This entry collects band gaps for 8 crystals that contain oxygen. The values come from r2SCAN calculations carried out in GPAW 26.7.0. The mean atomic mass is not a calculated result but follows directly from the formula.

| crystal | band gap (eV) | mean atomic mass (u) |
|---|---|---|
| ZrSi3O8 (P3m1) | 5.05 | 25 |
| ZrTiO4 (Pc) | 3.33 | 34 |
| CdMoSiO6 (P312) | 2.13 | 37 |
| KNbO3 (cubic perovskite) | 1.95 | 36 |
| Cd4HgO5 (I4/m) | 0.00 | 73 |
| Zr2WSiO8 (R3m) | 0.00 | 44 |
| SrCu3O4 (P4/mmm) | 0.00 | 43 |
| Ti2TaNbO8 (C222) | 0.00 | 41 |

Splitting the table, the 3 crystals that contain zirconium give a mean band gap of 2.79 eV, while the others give 0.82 eV. As a rule, though not always, a higher mean atomic mass comes with a smaller band gap. CdMoSiO6 does not follow this pattern: its mean atomic mass is higher than that of KNbO3 (37 u against 36 u), yet its band gap is larger (2.13 eV against 1.95 eV).